### On the effective hole mass, density and formation energy of crystals that contain boron

For 11 crystals that contain boron I calculated the effective hole mass, density and formation energy with PBE, using VASP, and the following table sets out the results. As a rule, PBE overestimates volumes a little, so the densities it gives are a little low. Keep in mind that some of these crystals exist only on paper, and calculations like these do not show which of them can be made.

```json
[
  {"crystal": "B6Sb3As2P (P31m)", "hole mass (mₑ)": 0.308, "density (g/cm³)": 5.4, "formation energy (eV/atom)": 0.22},
  {"crystal": "B4PN3 (P-43m)", "hole mass (mₑ)": 0.423, "density (g/cm³)": 3.3, "formation energy (eV/atom)": -0.53},
  {"crystal": "ScGa2BP4 (Pm)", "hole mass (mₑ)": 0.700, "density (g/cm³)": 3.4, "formation energy (eV/atom)": -0.30},
  {"crystal": "AlGa3B2P6 (Pm)", "hole mass (mₑ)": 0.254, "density (g/cm³)": 3.5, "formation energy (eV/atom)": -0.26},
  {"crystal": "Al2GaBP4 (Cm)", "hole mass (mₑ)": 0.468, "density (g/cm³)": 2.9, "formation energy (eV/atom)": -0.21},
  {"crystal": "GaIn2BN4 (Pm)", "hole mass (mₑ)": 0.240, "density (g/cm³)": 6.3, "formation energy (eV/atom)": 0.04},
  {"crystal": "B4Sb3As (P-4m2)", "hole mass (mₑ)": 0.210, "density (g/cm³)": 5.8, "formation energy (eV/atom)": 0.32},
  {"crystal": "ScAl4BN6 (P3m1)", "hole mass (mₑ)": 0.923, "density (g/cm³)": 3.3, "formation energy (eV/atom)": -1.17},
  {"crystal": "AlGa3B2P6 (Cm)", "hole mass (mₑ)": 0.267, "density (g/cm³)": 3.5, "formation energy (eV/atom)": -0.28},
  {"crystal": "Al2GaBP4 (Pm)", "hole mass (mₑ)": 0.373, "density (g/cm³)": 2.9, "formation energy (eV/atom)": -0.36},
  {"crystal": "Al4BP5 (Cm)", "hole mass (mₑ)": 0.336, "density (g/cm³)": 2.4, "formation energy (eV/atom)": -0.47}
]
```

Where the formation energy is higher, the effective hole mass is mostly smaller. Not every pair fits. For Al2GaBP4 (Cm) and Al4BP5 the formation energy is -0.21 eV/atom and -0.47 eV/atom, the effective hole mass 0.468 mₑ and 0.336 mₑ, so Al2GaBP4 (Cm) has the larger effective hole mass in spite of its higher formation energy. At one end of the range in effective hole mass stands ScAl4BN6 with 0.923 mₑ, at the other B4Sb3As with 0.210 mₑ.